Density, formation energy and volume per atom for a set of crystals of space group R3m

We report the density, formation energy and volume per atom of 8 crystals of space group R3m, calculated at the LDA level with CP2K. Unlike the other columns, the mean atomic mass comes from the formula alone.

```
crystal      mean atomic mass (u)  density (g/cm³)  formation energy (eV/atom)  volume per atom (Å³)
AlGa2BSb4                   83.03            5.447                        0.09                25.313
Si3Ge                       39.22            3.246                        0.01                20.064
InSb3Te6                   124.57            6.710                       -0.16                30.827
Ga4Sb3As                    89.89            5.649                       -0.17                26.421
Al3InBAs5                   58.12            4.479                       -0.17                21.548
Al6InSb5P2                  67.68            4.234                       -0.23                26.544
Al2Ga3Sb2N3                 54.87            5.518                       -0.34                16.513
Cd4HgSe2S3                  90.44            5.835                       -0.53                25.735
```

Densities range from 3.246 g/cm³ for Si3Ge to 6.710 g/cm³ for InSb3Te6. A higher mean atomic mass mostly goes with a higher density, though not in every case. For Al6InSb5P2 and Al2Ga3Sb2N3, the trend is reversed: 67.68 u against 54.87 u in mean atomic mass, but 4.234 g/cm³ against 5.518 g/cm³ in density, so the density of Al6InSb5P2 is lower. Because density is mean atomic mass over volume per atom, the larger volume per atom of Al6InSb5P2 (26.544 Å³, against 16.513 Å³ for Al2Ga3Sb2N3) makes it less dense than Al2Ga3Sb2N3, even though its atoms are heavier. Crystals that contain antimony (5 in total) have a mean density of 5.512 g/cm³, against 4.520 g/cm³ for the others.

Some of these crystals exist only on paper, and calculations of this type cannot tell whether all of them can be made.